## Volume per atom, formation energy and maximum zone-centre phonon frequency without LO shift for a set of crystals of space group P3m1

The volume per atom, formation energy and maximum zone-centre phonon frequency without LO shift of 14 crystals of space group P3m1 were computed with MACE, using MACE-MPA-0, and are shown in the following table.

\begin{tabular}{lrrr}
\hline
crystal & volume per atom (Å³) & formation energy (eV/atom) & max. phonon at Γ, no LO shift (cm⁻¹) \\
\hline
GaB2As2P & 15.9 & -0.0196 & 512.45 \\
In2Au6PdBi & 22.0 & -0.0852 & 139.49 \\
ZnGeN2 & 12.1 & -0.0910 & 715.74 \\
Al2Cu2Ag2Au3 & 15.9 & -0.1405 & 224.97 \\
ZrSi7C8 & 11.2 & -0.1533 & 857.08 \\
Ni2Ru5Si2Ge2 & 13.7 & -0.2349 & 319.85 \\
AlIn5Pd3 & 21.8 & -0.4067 & 188.76 \\
ZnPb2S3 & 29.5 & -0.4619 & 272.67 \\
CdPbSe2 & 35.0 & -0.4973 & 154.08 \\
InAgSeO & 21.4 & -0.5325 & 300.17 \\
Al3FePt4 & 14.8 & -0.5615 & 364.78 \\
Ti2MnCN2 & 9.2 & -1.0606 & 569.61 \\
MgZn4CuO6 & 12.3 & -1.5919 & 522.65 \\
LaGdO3 & 15.5 & -3.5817 & 457.70 \\
\hline
\end{tabular}

The largest volume per atom in the table belongs to CdPbSe2, at 35.0 Å³. The smallest belongs to Ti2MnCN2, at 9.2 Å³. In most cases, the crystals with a higher maximum zone-centre phonon frequency without LO shift are those with a smaller volume per atom. One exception is GaB2As2P. Its maximum zone-centre phonon frequency without LO shift is higher than that of Ni2Ru5Si2Ge2 (512.45 cm⁻¹ against 319.85 cm⁻¹), and still its volume per atom, at 15.9 Å³, is larger than that of Ni2Ru5Si2Ge2, at 13.7 Å³. We also find the tendency broken for ZnPb2S3 relative to AlIn5Pd3. Even though the maximum zone-centre phonon frequency without LO shift of ZnPb2S3 is higher (272.67 cm⁻¹, against 188.76 cm⁻¹ for AlIn5Pd3), the computed volume per atom of ZnPb2S3, 29.5 Å³, is larger than the 21.8 Å³ obtained for AlIn5Pd3.